# Crystals that contain molybdenum: calculated density of states near the Fermi level, density and Fermi velocity

The table below lists the density of states near the Fermi level, density and Fermi velocity of 8 crystals that contain molybdenum, as calculated with rev-vdW-DF2 in CP2K 2026.2.

```
crystal    structure  DOS within 0.2 eV of the Fermi level (states/eV per atom)  density (g/cm³)  mean Fermi velocity (×10⁵ m/s)
MoN          WC type                                                       0.56             8.93                            6.17
MoAs          I4_1md                                                       0.74             8.54                            3.32
WMo             Cmmm                                                       0.55            14.67                            7.66
TaMo3           Cmmm                                                       0.48            11.98                            7.10
CoMo2       fluorite                                                       1.32             8.97                            3.27
MoC      zinc blende                                                       0.64             6.95                            3.76
TaMo            Cmmm                                                       0.69            13.76                            6.85
TaMo2           Fmmm                                                       0.52            12.59                            7.73
```

Across the table, crystals with a higher density mostly have a higher Fermi velocity as well, although the link is not strict. The comparison between CoMo2 and MoC departs from this pattern, since CoMo2 has the higher density, 8.97 g/cm³ against 6.95 g/cm³, while its Fermi velocity is lower, 3.27 ×10⁵ m/s against 3.76 ×10⁵ m/s. Among all entries, WMo shows the highest density and MoC the lowest density, with values of 14.67 g/cm³ and 6.95 g/cm³ respectively.